# Calculated defect formation energy and gap between filled and empty levels of point defects in crystals that contain molybdenum

For 14 point defects in crystals that contain molybdenum, the defect formation energy and gap between filled and empty levels were calculated with PBE+D3(BJ) using GPAW, and the results are collected below.

| crystal | crystal structure | defect | defect formation energy (eV) | gap between filled and empty levels (eV) |
|---|---|---|---|---|
| WMo3Se8 | P-6m2 | W-on-Mo antisite (site 1 of 2), cell of 36 atoms | 0.35 | 0.777 |
| Mo2SeS3 | P-3m1 | S-on-Se antisite, cell of 36 atoms | -0.58 | 0.580 |
| Mo4Se3S5 | P3m1 | Se-on-S antisite (site 5 of 5), cell of 36 atoms | 0.47 | 0.561 |
| W2Mo2Se5S3 | P3m1 | W-on-Mo antisite (next to 3 S and 3 Se), cell of 36 atoms | 0.25 | 0.552 |
| W3MoSe2S6 | Cm | S vacancy (site 5 of 6), cell of 35 atoms | 3.37 | 0.469 |
| WMoTe2S2 | P3m1 | W-on-Mo antisite, cell of 24 atoms | 0.39 | 0.434 |
| WMoSe3S | Cm | Se interstitial, cell of 25 atoms | 3.21 | 0.312 |
| W2Mo2SeS7 | Cm | Se-on-W antisite (next to 6 S), cell of 24 atoms | 6.02 | 0.052 |
| Mo4SeS7 | Pm | Mo vacancy (site 1 of 4), cell of 23 atoms | 6.06 | 0.018 |
| MoSeS | P-6m2 | Se-on-Mo antisite (next to 6 Se), cell of 24 atoms | 5.37 | 0.000 |
| W3MoTe4S4 | P3m1 | W vacancy (site 2 of 3), cell of 35 atoms | 3.60 | 0.000 |
| Mo2TeSeS2 | P3m1 | Mo vacancy (next to 3 S and 3 Te), cell of 23 atoms | 4.00 | 0.000 |
| WMoSe2S2 | P-6m2 | Se interstitial, cell of 25 atoms | 3.68 | 0.000 |
| WMoS4 | P-6m2 | Cu interstitial, +3% biaxial strain in the (0001) plane, cell of 25 atoms | 1.39 | 0.000 |

A larger gap between filled and empty levels mostly goes with a lower defect formation energy, though not in every case. The trend does not hold for the Se-on-W antisite in W2Mo2SeS7 and the W vacancy in W3MoTe4S4, among others: the Se-on-W antisite in W2Mo2SeS7 has the larger gap between filled and empty levels of the two (0.052 eV against 0.000 eV) but a higher defect formation energy (6.02 eV against 3.60 eV). The energies listed are for neutral defects. Atoms removed or added are exchanged with the pure elements.